Calculations with PBEsol, run in the unnamed code, gave the shear modulus, elastic constant C33, bulk modulus and elastic constant C44 of 11 crystals of space group P-3m1, which are listed in the table.

\begin{tabular}{lrrrr}
\hline
crystal & shear modulus (GPa) & C33 (GPa) & bulk modulus (GPa) & C44 (GPa) \\
\hline
ZrWN2 & 185 & 728.09 & 317.74 & 239.8 \\
ZrMoN2 & 193 & 713.64 & 303.67 & 234.4 \\
Hf2NbCN2 & 186 & 479.86 & 287.01 & 222.9 \\
Zr2VC3 & 179 & 482.49 & 257.65 & 195.1 \\
ZrCrN2 & 150 & 586.95 & 238.63 & 160.0 \\
Ga2InN3 & 121 & 447.44 & 209.16 & 115.5 \\
ZnNiSn2 & 40 & 161.37 & 87.56 & 47.0 \\
CuAg5Sn6 & 21 & 140.97 & 77.39 & 37.8 \\
Lu3Sb2S & 47 & 122.41 & 76.96 & 70.2 \\
Cs2PdC2 & 13 & 226.80 & 32.91 & 4.1 \\
K3I2Cl & 7 & 19.67 & 13.75 & 11.0 \\
\hline
\end{tabular}

Crystals with a higher elastic constant C44 mostly had a higher bulk modulus as well. Comparing Lu3Sb2S with ZnNiSn2 went against the tendency: the elastic constant C44 of Lu3Sb2S was higher (70.2 GPa against 47.0 GPa), yet its bulk modulus was lower (76.96 GPa against 87.56 GPa).

In this set, the bulk modulus was highest for ZrWN2, with 317.74 GPa, and lowest for K3I2Cl, with 13.75 GPa. Among the crystals in the table, 5 contain nitrogen. Their mean bulk modulus came to 271.24 GPa, while the remaining crystals averaged 91.04 GPa.